This entry records the lattice parameter a and maximum atomic spin moment of 9 crystals of space group Fm-3m that contain boron. The values came from PBE calculations run in VASP.

| crystal | a (Å) | max. spin moment of an atom (μB) |
|---|---|---|
| V2Ni21B6 | 10.43 | 0.0 |
| Co21Mo2B6 | 10.44 | 1.6 |
| Ti2Co21B6 | 10.45 | 1.6 |
| Ti3Ni20B6 | 10.51 | 0.0 |
| Nb2Ni21B6 | 10.52 | 0.0 |
| Hf2Co21B6 | 10.54 | 1.6 |
| Zr2Co21B6 | 10.56 | 1.6 |
| Fe12Ni8Sn3B6 | 10.74 | 2.0 |
| In2Fe21B6 | 10.76 | 2.7 |

A larger maximum atomic spin moment tended to go with a larger lattice parameter a in this table. One case ran the other way: Co21Mo2B6, with the larger maximum atomic spin moment (1.6 μB against 0.0 μB for Nb2Ni21B6), had a lattice parameter a of 10.44 Å, smaller than the 10.52 Å of Nb2Ni21B6.

The lattice parameter a was largest for In2Fe21B6 (10.76 Å) and smallest for V2Ni21B6 (10.43 Å). Series: Ti2Co21B6 10.45 Å, Zr2Co21B6 10.56 Å, Hf2Co21B6 10.54 Å. Down the group, the lattice parameter a neither rose nor fell all the way.